# Distance to the site's neighbours and density of states near the Fermi level calculated for point defects in crystals that contain palladium

Listed below are 12 point defects in crystals that contain palladium together with their distance to the site's neighbours and density of states near the Fermi level. Each value comes from a calculation with PBEsol in Quantum ESPRESSO.

```
crystal     crystal structure                                                                 defect  mean distance to neighbours (Å)  DOS within 0.4 eV of the Fermi level (states/eV per atom)
PdIrGe                 P4/nmm                                             Zn-doped, cell of 24 atoms                           2.4186                                                      0.542
Ta2PdS6                     –                                                           25% W, sheet                           2.4475                                                      0.179
FeNiPdPt                 Pmmm                                                                 25% Co                           2.5805                                                      0.824
PdPt3Si4                   Pm                        16.7% Ni, +1% biaxial strain in the (010) plane                           2.5996                                                      0.273
MnCoPd3Pt3              P-4m2                                                               16.7% Cu                           2.6662                                                      1.081
PdTe2               CdI2 type                         25% Mo, −1% biaxial strain in the (0001) plane                           2.6957                                                      0.602
PdPtGe                   Amm2                                             Pb-doped, cell of 27 atoms                           2.6995                                                      0.222
AlPd                CsCl type                                              Y-doped, cell of 32 atoms                           2.7764                                                      0.314
PdIr2W                  P-6m2  Pt-doped, +0.75% biaxial strain in the (0001) plane, cell of 36 atoms                           2.7860                                                      0.757
InPd5As                P4/mmm                                             Pt-doped, cell of 28 atoms                           2.8267                                                      0.217
LiAl2AgPd4               R-3m                                                               12.5% Cd                           2.8624                                                      0.350
SrPd5                  P6/mmm                                             La-doped, cell of 36 atoms                           3.3144                                                      0.821
```

The density of states near the Fermi level does not follow the distance to the site's neighbours in any clear way across this set. Although MnCoPd3Pt3 with 16.7% Cu and Pb-doped PdPtGe share almost the same distance to the site's neighbours (2.6662 Å against 2.6995 Å), the density of states near the Fermi level of MnCoPd3Pt3 with 16.7% Cu is 1.081 states/eV per atom and that of Pb-doped PdPtGe is 0.222 states/eV per atom.